The table below has 17 crystals that contain sulfur in it. The columns are density, bulk modulus and shear modulus. None of it is measured. It all comes from PET-MAD-S 1.6 runs in UPET.

| crystal | density (g/cm³) | bulk modulus (GPa) | shear modulus (GPa) |
|---|---|---|---|
| OsS2 (Pa-3) | 9.4 | 176.7 | 135.41 |
| Hg10TeSe8S (Cm) | 7.8 | 45.4 | 12.74 |
| Na2CdAu4S4 (Ibam) | 7.2 | 33.3 | 6.78 |
| CdHg2Te2S (P3m1) | 6.9 | 42.9 | 12.10 |
| Cd4PbS5 (I4/mmm) | 6.3 | 69.8 | 32.85 |
| Sn8Te4Se3S (C2/m) | 6.1 | 42.9 | 22.69 |
| Zn3Te2S (C222) | 5.3 | 54.1 | 25.73 |
| Zn3CdTeSeS2 (Cm) | 5.0 | 57.8 | 23.94 |
| ZrHfGe2S8 (P422) | 4.8 | 102.9 | 44.34 |
| GaS (rock salt) | 4.8 | 78.7 | 37.09 |
| MgZnCdHgS4 (P3) | 4.7 | 60.6 | 18.71 |
| W2MoS8O (Cmmm) | 3.9 | 89.7 | 52.54 |
| Mg3CdTe2SeS (Pmm2) | 3.9 | 43.4 | 16.25 |
| GeSeS (C2) | 3.9 | 23.0 | 15.26 |
| Mg6TeSeS4 (P3m1) | 2.7 | 51.3 | 19.07 |
| ZrP2S6 (Fdd2) | 2.3 | 11.3 | 4.75 |
| K3SI (R3) | 2.1 | 12.5 | 6.03 |

Now compare the bulk modulus with the shear modulus. A higher bulk modulus mostly comes with a higher shear modulus. The trend isn't perfect. Compare Hg10TeSe8S with Sn8Te4Se3S. Bulk modulus: 45.4 GPa and 42.9 GPa. Shear modulus: 12.74 GPa and 22.69 GPa. So Hg10TeSe8S has the higher bulk modulus, but its shear modulus is lower. Which crystal has the highest bulk modulus? That's OsS2, at 176.7 GPa. The lowest belongs to ZrP2S6, at 11.3 GPa.